For 6 crystals of space group P-3m1 that contain nitrogen, the lattice parameter c, band gap and density were computed with Quantum ESPRESSO using AM05. The values are collected in the table below.

<table>
<tr><th>crystal</th><th>c (Å)</th><th>band gap (eV)</th><th>density (g/cm³)</th></tr>
<tr><td>HfTaN2</td><td>5.81</td><td>0.00</td><td>14.40</td></tr>
<tr><td>TaNbN2</td><td>5.83</td><td>0.00</td><td>11.82</td></tr>
<tr><td>TiTaN2</td><td>5.55</td><td>0.00</td><td>10.55</td></tr>
<tr><td>Sc2InN3</td><td>7.77</td><td>0.96</td><td>5.87</td></tr>
<tr><td>Sc2GaN3</td><td>7.50</td><td>0.71</td><td>5.28</td></tr>
<tr><td>Sc2AlN3</td><td>7.48</td><td>0.29</td><td>4.30</td></tr>
</table>

A larger lattice parameter c generally goes along with a larger band gap in this table. Taken together, the 3 crystals that contain tantalum reach a mean band gap of 0.00 eV. For the remaining crystals the mean is 0.65 eV. Between Sc2GaN3 and Sc2AlN3, the lattice parameter c hardly differs (7.50 Å compared with 7.48 Å), while the band gap differs markedly (0.71 eV compared with 0.29 eV). Down the group, the band gap climbs without interruption: Sc2AlN3 0.29 eV, Sc2GaN3 0.71 eV, Sc2InN3 0.96 eV.